Work function, surface energy and density of states near the Fermi level computed for a set of films with (110) faces

The values of work function, surface energy and density of states near the Fermi level shown here for 6 films with (110) faces were obtained from calculations with revPBE, run in SIESTA.

```
crystal          crystal structure    film  work function (eV)  surface energy (J/m²)  DOS within 0.2 eV of the Fermi level (states/eV per atom)
TiN(110)                 rock salt   8.9 Å                 2.6                   2.55                                                       0.39
LaMgAlAu(110)                F-43m  12.7 Å                 3.0                   0.82                                                       0.56
TiZn2Ni2Au(110)               P4mm   8.4 Å                 3.9                   1.57                                                       0.71
PdSn4(110)                    Ccce   8.6 Å                 3.9                   0.45                                                       0.45
AlNi(110)                CsCl type   4.1 Å                 4.5                   1.73                                                       0.74
W(110)                         bcc   9.0 Å                 4.5                   3.32                                                       0.73
```

The highest density of states near the Fermi level in the table belongs to AlNi(110) (0.74 states/eV per atom), the lowest to TiN(110) (0.39 states/eV per atom). There is a general tendency for a larger work function to go with a higher density of states near the Fermi level. A departure from this pattern is seen for PdSn4(110) and LaMgAlAu(110). Their work functions are 3.9 eV and 3.0 eV, so PdSn4(110) has the larger work function, but the densities of states near the Fermi level are 0.45 states/eV per atom and 0.56 states/eV per atom, so the density of states near the Fermi level of PdSn4(110) is lower.